# Electron affinity, mean nearest-neighbour distance, surface energy and band gap for a set of films with (010) faces

The following table collects calculated values of the electron affinity, mean nearest-neighbour distance, surface energy and band gap for 9 films with (010) faces. Each value was obtained with r2SCAN, as implemented in GPAW 26.7.0.

```json
[
  {"crystal": "GeSnTe2(010)", "crystal structure": "Cm", "film": "12.9 Å", "electron affinity (eV)": 4.0, "mean nearest-neighbour distance (Å)": 2.8213, "surface energy (J/m²)": 0.249, "band gap (eV)": 0.81},
  {"crystal": "AlAgO2(010)", "crystal structure": "Pna2_1", "film": "10.3 Å", "electron affinity (eV)": 4.9, "mean nearest-neighbour distance (Å)": 1.8800, "surface energy (J/m²)": 1.547, "band gap (eV)": 1.15},
  {"crystal": "InI(010)", "crystal structure": "Cmcm", "film": "18.6 Å", "electron affinity (eV)": 3.1, "mean nearest-neighbour distance (Å)": 3.2132, "surface energy (J/m²)": 0.098, "band gap (eV)": 1.68},
  {"crystal": "ZnCdSeS(010)", "crystal structure": "Pmc2_1", "film": "21.1 Å", "electron affinity (eV)": 4.1, "mean nearest-neighbour distance (Å)": 2.4182, "surface energy (J/m²)": 0.428, "band gap (eV)": 1.73},
  {"crystal": "Si2GeN4(010)", "crystal structure": "P2_1/m", "film": "5.9 Å", "electron affinity (eV)": 4.4, "mean nearest-neighbour distance (Å)": 1.6883, "surface energy (J/m²)": 2.626, "band gap (eV)": 1.98},
  {"crystal": "BaSnS2(010)", "crystal structure": "P2_1/c", "film": "18.7 Å", "electron affinity (eV)": 1.8, "mean nearest-neighbour distance (Å)": 2.7002, "surface energy (J/m²)": 0.249, "band gap (eV)": 2.18},
  {"crystal": "CsGeBr2Cl(010)", "crystal structure": "Cm", "film": "12.0 Å", "electron affinity (eV)": 3.0, "mean nearest-neighbour distance (Å)": 2.6888, "surface energy (J/m²)": 0.092, "band gap (eV)": 2.97},
  {"crystal": "CaCl2(010)", "crystal structure": "Pnnm", "film": "12.8 Å", "electron affinity (eV)": 2.3, "mean nearest-neighbour distance (Å)": 2.7050, "surface energy (J/m²)": 0.317, "band gap (eV)": 5.89},
  {"crystal": "CaF2(010)", "crystal structure": "Pmc2_1", "film": "4.2 Å", "electron affinity (eV)": 2.4, "mean nearest-neighbour distance (Å)": 2.1880, "surface energy (J/m²)": 0.689, "band gap (eV)": 6.63}
]
```

The electron affinity ranges from 1.8 eV for BaSnS2(010) to 4.9 eV for AlAgO2(010). Crystals with a larger band gap tend to have a smaller electron affinity. Si2GeN4(010) and GeSnTe2(010) run against this tendency. Si2GeN4(010) has the larger band gap (1.98 eV against 0.81 eV), yet its electron affinity is larger (4.4 eV against 4.0 eV). CaF2(010) and BaSnS2(010) likewise do not follow the tendency. With 6.63 eV, CaF2(010) has a larger band gap than BaSnS2(010), which reaches 2.18 eV. The electron affinity of CaF2(010) is nonetheless larger, at 2.4 eV against 1.8 eV.